**Crystals of three elements compared by band gaps**

Calculations with r2SCAN in the unnamed plane-wave code gave the band gaps of the 6 crystals of three elements in this table. The mean atomic mass needs no calculation of the crystal. The formula gives it.

| crystal | structure | band gap (eV) | mean atomic mass (u) |
|---|---|---|---|
| LuAsO4 | I4_1/amd | 4.7 | 52.3 |
| TlCdF3 | cubic perovskite | 4.3 | 74.8 |
| NaGdS2 | R-3m | 2.3 | 61.1 |
| La3AlN | Pm-3m | 0.0 | 91.5 |
| EuZn2Sb2 | P-3m1 | 0.0 | 105.2 |
| SrRu2As2 | I4/mmm | 0.0 | 87.9 |

Crystals with a larger band gap mostly have a lower mean atomic mass. TlCdF3 and NaGdS2 go against it. Although the band gap of TlCdF3 (4.3 eV) is larger than that of NaGdS2 (2.3 eV), its mean atomic mass (74.8 u) is higher than the 61.1 u of NaGdS2.